**Computed maximum atomic spin moments for crystals that contain copper**

We calculated the maximum atomic spin moments of 14 crystals that contain copper with LDA, using SIESTA 5.4.2, and collect the results here. Structure relaxation had been done separately, with PBEsol. Unlike the other columns, the mean atomic mass is taken from the formula rather than calculated.

| crystal | structure | mean atomic mass (u) | max. spin moment of an atom (μB) |
|---|---|---|---|
| Mg5CuO6 | Cm | 23.4 | 0.6 |
| CaTi4Cu3O12 | Im-3 | 30.7 | 0.0 |
| TiCu | Pmma | 55.7 | 0.0 |
| FeCoNiCu | Pmn2_1 | 59.3 | 2.4 |
| Co5Cu3 | Fmm2 | 60.7 | 1.5 |
| AlCoCuRu | I-4m2 | 62.6 | 1.0 |
| FeCo3Cu3Mo | P-4m2 | 64.9 | 2.7 |
| ZrTiCu2 | Cm | 66.5 | 0.0 |
| MnInNiCu | P4/mmm | 73.0 | 3.4 |
| Cs2Cu2Br3Cl3 | Cm | 73.9 | 0.0 |
| FeCu2SnSe4 | I-42m | 77.2 | 3.1 |
| CuRh2 | I4/mcm | 89.8 | 0.0 |
| CoCuPtMo9 | P4mm | 98.4 | 0.2 |
| CoCuW4 | R-3m | 143.0 | 0.0 |

Across the table, the maximum atomic spin moment does not follow the mean atomic mass in any obvious way. The mean maximum atomic spin moment is 2.7 μB for the 3 crystals that contain iron and 0.6 μB for all others.